# Computed ionisation energy, minimum direct gap and electron affinity for films with (110) faces

Below are 9 films with (110) faces. The ionisation energy, minimum direct gap and electron affinity in the table come from HSE06@PBE calculations run in GPAW 26.7.0. Before these calculations, the structures had been relaxed with PBEsol.

\begin{tabular}{lrrrrr}
\hline
crystal & crystal structure & film & ionisation energy (eV) & minimum direct gap (eV) & electron affinity (eV) \\
\hline
CdS(110) & zinc blende & 18.5 Å & 6.63 & 2.27 & 4.363 \\
Mg2Cd3O5(110) & – & 9 Å, Mg at the surface & 6.52 & 2.14 & 4.384 \\
RbCl(110) & CsCl type & 16.5 Å & 6.49 & 5.57 & 0.913 \\
LiI(110) & rock salt & 10.5 Å & 6.28 & 4.46 & 1.817 \\
CsBr(110) & CsCl type & 18.0 Å & 6.05 & 5.08 & 0.971 \\
GaP(110) & zinc blende & 3.9 Å & 6.03 & 2.83 & 3.470 \\
AlAs(110) & – & 14 Å, As at the surface & 5.76 & 2.07 & 4.286 \\
SnC(110) & zinc blende & 7.1 Å, H-capped & 5.03 & 2.98 & 2.120 \\
Pb2SeS(110) & P4/mmm & 12.0 Å & 4.63 & 1.36 & 3.269 \\
\hline
\end{tabular}

- The extremes of the electron affinity are Mg2Cd3O5(110) at 4.384 eV and RbCl(110) at 0.913 eV.
- The electron affinity and the minimum direct gap tend to move in opposite directions in this table.
- An exception to this is CdS(110) compared with Pb2SeS(110). Its electron affinity is larger (4.363 eV against 3.269 eV), and still its minimum direct gap (2.27 eV) is larger than that of Pb2SeS(110) (1.36 eV).